Crystals that contain ruthenium: formation energies

This table holds calculated formation energies for 13 crystals that contain ruthenium. The method is PBE, and the program is GPAW 26.7.0. Mean atomic masses are fixed by the formulas and need no calculation.

| crystal | structure | mean atomic mass (u) | formation energy (eV/atom) |
|---|---|---|---|
| BaSr2Ru3O9 | P4/mmm | 51 | −1.7422 |
| Zr3VRu3Si2 | P-62m | 76 | −0.7178 |
| Hf4Ru2BN | P-3m1 | 118 | −0.6135 |
| PdRuSi2 | P2_1/m | 66 | −0.5831 |
| Ni7RuSi4 | P-3m1 | 52 | −0.4822 |
| Co2NiRuSi8 | Pmm2 | 42 | −0.3920 |
| PtRuSiGe | P2_1 | 99 | −0.3762 |
| CoRuSi4 | Pmmn | 45 | −0.3724 |
| LiGa2Ru | Heusler | 62 | −0.3370 |
| Ru2Sb2TeS | P2_1 | 101 | −0.3297 |
| Ta3Co5Rh2Ru2 | Pmm2 | 104 | −0.2840 |
| Cu3AgRu2S6 | C2/m | 58 | −0.1110 |
| CoRu11 | Pmm2 | 98 | 0.0294 |

The highest formation energy belongs to CoRu11 (0.0294 eV/atom), the lowest to BaSr2Ru3O9 (−1.7422 eV/atom). Formation energy and mean atomic mass are not clearly related in these data. PtRuSiGe and CoRuSi4 have nearly the same formation energy (−0.3762 eV/atom and −0.3724 eV/atom) but clearly different mean atomic masses (99 u and 45 u).